This table lists the band gap, elastic constant C44 and longitudinal speed of sound of 11 crystals that contain gallium, calculated with PBE in VASP.

| crystal | structure | band gap (eV) | C44 (GPa) | longitudinal speed of sound (km/s) |
|---|---|---|---|---|
| ScGa3N4 | Pm-3m | 0.000 | 172 | 7.69 |
| YGa3N4 | Pm-3m | 0.000 | 133 | 6.82 |
| ZnGa2O4 | spinel | 2.291 | 106 | 6.78 |
| Al4GaAs4P | R3m | 1.246 | 37 | 5.82 |
| AlGaIn2P4 | P-42m | 1.150 | 50 | 5.50 |
| AlGaIn2P4 | P-4m2 | 1.136 | 50 | 5.50 |
| AlGaIn2S6 | P-6m2 | 0.180 | 38 | 5.30 |
| LiSc2Ga2 | P4/mbm | 0.000 | 59 | 5.17 |
| GaIn2P3 | I-4m2 | 0.623 | 47 | 5.03 |
| AlGa4As5 | R3m | 0.359 | 36 | 4.94 |
| Ga2InSbP2 | P3m1 | 0.000 | 29 | 4.62 |

The elastic constant C44 and the longitudinal speed of sound mostly move together, so a higher elastic constant C44 usually means a higher longitudinal speed of sound. LiSc2Ga2 doesn't follow this tendency: its elastic constant C44 is higher than that of Al4GaAs4P (59 GPa against 37 GPa), yet its longitudinal speed of sound is lower (5.17 km/s against 5.82 km/s). For the 5 crystals that contain aluminium, the mean elastic constant C44 comes to 42 GPa. The remaining crystals average 91 GPa.